Calculated values of effective electron mass, band gap and effective hole mass follow for 11 crystals that contain gallium. Method: PBE. Program: GPAW. The structures had been relaxed beforehand with PBE+D3(BJ). The mean atomic mass comes from the formula, not from the calculations.

```
crystal	structure	electron mass (mₑ)	band gap (eV)	hole mass (mₑ)	mean atomic mass (u)
GaInSe2	R3m	0.075	0.3	0.1	85.6
GaIn3Se3S	P3m1	0.088	0.4	0.2	85.4
Ga3InSe3S	P3m1	0.117	0.6	0.2	74.1
GaInSeS	R3m	0.122	0.8	0.2	73.9
Ga2InSe2S	Cm	0.121	0.8	0.2	74.0
GaAgH4O4	P2/m	0.361	1.0	2.6	24.6
Ga3InSe2S2	Pm	0.142	1.0	0.3	68.3
Ga4Se3S	P3m1	0.139	1.0	0.3	68.5
GaInS2	P-3m1	0.167	1.0	0.3	62.2
GaS	R3m	0.426	1.5	0.4	50.9
ScGaO3	P3m1	0.323	1.8	1.0	32.5
```

As a rule, though with exceptions, a crystal with a higher mean atomic mass here has a smaller effective electron mass. GaS and GaAgH4O4 are an exception. The mean atomic mass of GaS, 50.9 u, exceeds that of GaAgH4O4, 24.6 u, yet the effective electron mass of GaS is larger: 0.426 mₑ against 0.361 mₑ. Of the crystals listed, GaS has the largest effective electron mass (0.426 mₑ). The smallest belongs to GaInSe2 (0.075 mₑ). Taking the 7 crystals that contain selenium, the effective electron mass averages 0.115 mₑ, against 0.319 mₑ for the remainder. As a rule, PBE underestimates band gaps relative to measurement. Some of these crystals exist only on paper. Calculations of this sort do not show whether they can all be made.